### Calculation record: work function and mean nearest-neighbour distance of films that contain molybdenum

Calculations with LDA in SIESTA gave the work function and mean nearest-neighbour distance of 17 films that contain molybdenum, which the table reports.

| crystal | crystal structure | film | work function (eV) | mean nearest-neighbour distance (Å) |
|---|---|---|---|---|
| TaMo(010) | – | 9 Å, Ta at the surface | 4.42 | 2.699 |
| Pt2Mo(001) | Immm | 12.4 Å | 5.46 | 2.683 |
| TaWMo2(010) | – | 9 Å, W at the surface | 4.47 | 2.660 |
| TiTaMo2(010) | – | 9 Å, Ti at the surface | 4.11 | 2.653 |
| Ta2Nb3Mo4(10-10) | – | 12 Å, Ta at the surface | 3.57 | 2.650 |
| WMo2(001) | Fmmm | 6.7 Å | 4.66 | 2.648 |
| TiNbMo2(010) | Imm2 | 6.6 Å | 4.35 | 2.633 |
| Nb3W2Mo4(10-10) | – | 12 Å, W at the surface | 3.95 | 2.608 |
| NbMo2(10-10) | – | 12 Å, Mo at the surface | 3.81 | 2.603 |
| Nb3Re2Mo4(10-10) | – | 12 Å, Re at the surface | 4.20 | 2.578 |
| Ta2Cr3Mo5(010) | – | 11 Å, Ta at the surface | 4.79 | 2.568 |
| V2Cr3Mo5(010) | – | 11 Å, V at the surface | 4.51 | 2.540 |
| TiMo(100) | Cmmm | 4.8 Å | 3.20 | 2.533 |
| Fe2Co3Mo(010) | – | 12 Å, Mo at the surface | 4.57 | 2.388 |
| Ta7Mo2B6(100) | – | 9 Å, Mo at the surface | 4.37 | 2.150 |
| MoB(001) | Cmcm | 7.7 Å | 4.44 | 2.028 |
| VMoN2(10-10) | P-3m1 | 9.7 Å | 4.48 | 2.017 |

The work function and the mean nearest-neighbour distance appear unrelated in these data. The work function of TaMo(010), 4.42 eV, is close to that of VMoN2(10-10), 4.48 eV. Their mean nearest-neighbour distances differ clearly: 2.699 Å against 2.017 Å.